### Table of band gaps for crystals of space group P3m1

The data set covers 8 crystals of space group P3m1. Their band gaps are computed values, from PBE calculations run in Elk. Please note that the mean atomic mass is fixed by the formula alone and is not one of the calculated quantities.

| crystal | mean atomic mass (u) | band gap (eV) |
|---|---|---|
| InCuSe2 | 84.08 | 0.00 |
| ZnHgS2 | 82.52 | 0.37 |
| Al2GaSb3 | 81.49 | 0.38 |
| AlGaSbAs | 73.35 | 0.15 |
| ScInAsN | 62.18 | 0.20 |
| Zn2SeS | 60.45 | 1.32 |
| Sc2CS | 33.50 | 1.30 |
| AlB2AsP2 | 30.91 | 0.58 |

Of the crystals listed, InCuSe2 has the smallest band gap (0.00 eV) and Zn2SeS the largest (1.32 eV). On the whole, band gap and mean atomic mass move in opposite directions: where the band gap is larger, the mean atomic mass tends to be lower. The trend does not hold for ZnHgS2 and AlGaSbAs. Although ZnHgS2 has the larger band gap of the two (0.37 eV versus 0.15 eV), its mean atomic mass of 82.52 u is higher than that of AlGaSbAs (73.35 u). Al2GaSb3 and ScInAsN also run against the trend. At 0.38 eV, the band gap of Al2GaSb3 is larger than that of ScInAsN, which is 0.20 eV. Even so, Al2GaSb3 has the higher mean atomic mass: 81.49 u, compared with 62.18 u for ScInAsN. Taking only the 3 crystals that contain sulfur, the mean band gap comes to 1.00 eV. The other crystals give a mean of 0.26 eV. For Zn2SeS and Sc2CS, the band gap is much the same, 1.32 eV as against 1.30 eV. The mean atomic mass is not: 60.45 u for Zn2SeS and 33.50 u for Sc2CS.